## Results for crystals of space group Ima2: shear modulus, lattice parameter b and transverse speed of sound

The table below lists the shear modulus, lattice parameter b and transverse speed of sound of 9 crystals of space group Ima2, calculated with PBEsol in the unnamed plane-wave code.

| crystal | shear modulus (GPa) | b (Å) | transverse speed of sound (km/s) |
|---|---|---|---|
| ThLaZn | 24.0 | 7.72 | 1.611 |
| InCuSe2 | 21.4 | 8.16 | 1.918 |
| CoSnPb | 47.2 | 6.42 | 2.050 |
| Lu2SO2 | 55.1 | 5.80 | 2.533 |
| HfWSi | 113.7 | 6.21 | 2.901 |
| HfTaSi | 123.6 | 6.30 | 3.116 |
| HfMoSi | 109.4 | 6.22 | 3.236 |
| HfNbSi | 118.1 | 6.31 | 3.478 |
| ZrTaSi | 117.1 | 6.33 | 3.480 |

The shear modulus ranges from 21.4 GPa for InCuSe2 to 123.6 GPa for HfTaSi. As a rule, though not without exceptions, a higher shear modulus is accompanied by a higher transverse speed of sound. A counterexample is provided by HfTaSi and ZrTaSi. The former has the higher shear modulus, 123.6 GPa as opposed to 117.1 GPa, but the lower transverse speed of sound, 3.116 km/s as opposed to 3.480 km/s. The 5 crystals that contain silicon have a mean shear modulus of 116.4 GPa, compared with 36.9 GPa for the remaining ones.